Calculated substitution energy and distance to the site's neighbours of nitrogen-doped crystals

For 10 nitrogen-doped crystals, the substitution energy and distance to the site's neighbours are given in the following table. The values were obtained from calculations with PBE in VASP.

```
crystal   crystal structure                                                            defect  substitution energy (eV)  mean distance to neighbours (Å)
MgZnO2                 P3m1                                         N-doped, cell of 36 atoms                      5.71                           2.0225
SnSiO4                 Cmmm                                         N-doped, cell of 24 atoms                      4.47                           1.7983
Zn3Cd2O5                 Cm                                         N-doped, cell of 30 atoms                      4.46                           2.1036
SiGe3O8                Cmmm                                         N-doped, cell of 24 atoms                      4.20                           1.8990
SrHfCO                  R3m                                         N-doped, cell of 28 atoms                      3.91                           2.4693
LiTiO2               P4/mmm                                         N-doped, cell of 32 atoms                      3.15                           2.0369
RuWO4                  Cmmm  N-doped, −2% biaxial strain in the (010) plane, cell of 24 atoms                      2.43                           1.9092
PtIrO4              P-42_1m                                         N-doped, cell of 24 atoms                      1.87                           1.9473
LiC6                 P6/mmm                                         N-doped, cell of 28 atoms                      1.41                           1.4367
LaB4C2                 Amm2                                         N-doped, cell of 28 atoms                     -0.88                           1.9231
```

The substitution energy does not follow the distance to the site's neighbours in any clear way for the crystals listed here. N-doped RuWO4 and N-doped LaB4C2 have nearly the same distance to the site's neighbours, 1.9092 Å and 1.9231 Å, but clearly different values of substitution energy: 2.43 eV for N-doped RuWO4 and -0.88 eV for N-doped LaB4C2. The 3 crystals that contain carbon have a mean substitution energy of 1.48 eV. For the others, a mean of 3.76 eV is found. The lowest substitution energy in this set, -0.88 eV, belongs to N-doped LaB4C2, and the highest substitution energy, 5.71 eV, belongs to N-doped MgZnO2. The defect energies are given for neutral defects, with atoms exchanged with the pure elements.